# Minimum optical phonon frequency and mean nearest-neighbour distance for a set of crystals of space group Pmmm

We calculated the minimum optical phonon frequency and mean nearest-neighbour distance of 6 crystals of space group Pmmm with optB88-vdW in CP2K 2026.2, and the table summarizes the results.

```
crystal   min. optical phonon at Γ (cm⁻¹)  mean nearest-neighbour distance (Å)
YSc2InN4                            65.83                                 2.32
CoIrRuW                             85.04                                 2.66
YSc2AlN4                          −181.56                                 2.19
Zn2NiPd                            120.69                                 2.58
AlCuAgPt                            68.76                                 2.67
CsGeI2Br                          −102.16                                 3.15
```

Zn2NiPd has the highest minimum optical phonon frequency in the table (120.69 cm⁻¹), and YSc2AlN4 the lowest (−181.56 cm⁻¹). We see no clear trend connecting the minimum optical phonon frequency to the mean nearest-neighbour distance here. In the phonon table, negative frequencies are the usual way of writing imaginary ones. An imaginary frequency means the structure is not stable in this form.